Computed minimum direct gap and mean nearest-neighbour distance for films with (11-20) faces

All entries in the table come from PBEsol calculations in GPAW and give the minimum direct gap and mean nearest-neighbour distance of 9 films with (11-20) faces.

```
crystal         crystal structure    film  minimum direct gap (eV)  mean nearest-neighbour distance (Å)
GaInTe2(11-20)               R-3m   4.2 Å                    0.390                                2.788
AlInTeC(11-20)                R3m   5.8 Å                    0.444                                2.159
TiSiC2(11-20)                P3m1   6.5 Å                    0.850                                1.869
LiNbS3(11-20)                 R-3  12.3 Å                    1.035                                2.344
InN(11-20)               wurtzite   3.5 Å                    1.290                                2.051
AgInTe2(11-20)               P3m1   4.6 Å                    1.661                                2.687
Pb3Se2S(11-20)              P-3m1   4.3 Å                    1.741                                2.751
CdZnS2(11-20)                P3m1   7.9 Å                    2.135                                2.326
LiAgCl2(11-20)                R3m   6.0 Å                    2.955                                2.358
```

Compared across the table, mean nearest-neighbour distance and minimum direct gap follow no evident pattern. TiSiC2(11-20) sits at the bottom of the mean nearest-neighbour distance range with 1.869 Å, and GaInTe2(11-20) at the top with 2.788 Å.